## Calculated bulk modulus, density and Poisson's ratio of crystals of space group Fm-3m

For 14 crystals of space group Fm-3m, the bulk modulus, density and Poisson's ratio come from calculations with MACE-MPA-0 in MACE 0.3.16. The table collects them.

| crystal | bulk modulus (GPa) | density (g/cm³) | Poisson's ratio |
|---|---|---|---|
| FeIr7 | 374 | 20.42 | 0.2596 |
| FeW3 | 275 | 16.79 | 0.3389 |
| Ni7Ru | 217 | 9.34 | 0.3052 |
| Fe3Sn | 161 | 8.70 | 0.3581 |
| Sr2HfPbO6 | 144 | 7.34 | 0.2787 |
| Ba2HfNbO6 | 154 | 7.27 | 0.2788 |
| KSn2BiO6 | 163 | 7.16 | 0.2830 |
| Sr2TiRuO6 | 161 | 5.58 | 0.3133 |
| Ba2ZrTiSe6 | 53 | 5.33 | 0.3109 |
| KLaTi2O6 | 182 | 5.08 | 0.2568 |
| Sc7ZrN8 | 202 | 4.65 | 0.1755 |
| Rb2SeBr6 | 11 | 3.75 | 0.3028 |
| Cs2PbCl6 | 9 | 3.47 | 0.2535 |
| ZrNiF6 | 84 | 3.31 | 0.3006 |

At the top of the range in density is FeIr7, with 20.42 g/cm³. At the bottom is ZrNiF6, with 3.31 g/cm³. Crystals with a higher bulk modulus mostly have a higher density as well. Compare Sc7ZrN8 with Sr2HfPbO6. The bulk modulus is 202 GPa for Sc7ZrN8 and 144 GPa for Sr2HfPbO6. The density is 4.65 g/cm³ for Sc7ZrN8 and 7.34 g/cm³ for Sr2HfPbO6, so it is lower for the crystal with the higher bulk modulus. Of the crystals in the table, 3 contain iron. They average 15.30 g/cm³ in density. The remaining crystals average 5.66 g/cm³.